For each of 11 crystals of space group Pmm2 that contain sulfur, the following table gives the mean nearest-neighbour distance, transverse speed of sound and bulk modulus as calculated with PBEsol in VASP 6.6.1.

| crystal | mean nearest-neighbour distance (Å) | transverse speed of sound (km/s) | bulk modulus (GPa) |
|---|---|---|---|
| NaYSO | 2.3285 | 1.558 | 33 |
| ScAuTeS | 2.5408 | 1.940 | 44 |
| Hg4Te3S | 2.6904 | 1.328 | 45 |
| SnPbSeS | 2.8610 | 1.900 | 48 |
| ScAgTeS | 2.5489 | 2.300 | 54 |
| Cd4TeS3 | 2.5636 | 1.773 | 55 |
| Mg3CdSeS3 | 2.4734 | 2.346 | 56 |
| Cd3HgSe2S2 | 2.5737 | 1.640 | 57 |
| ScCuTeS | 2.4378 | 2.635 | 59 |
| YAgSO | 2.2872 | 2.561 | 77 |
| Be3HgSe2S2 | 2.2072 | 2.783 | 78 |

Of all entries, NaYSO has the lowest bulk modulus at 33 GPa, whereas Be3HgSe2S2 reaches 78 GPa, the highest bulk modulus listed. There is a general tendency for the bulk modulus to be higher where the transverse speed of sound is higher. Compared with Cd3HgSe2S2, ScAuTeS has a higher transverse speed of sound (1.940 km/s vs. 1.640 km/s) and still a lower bulk modulus (44 GPa vs. 57 GPa), contrary to the trend.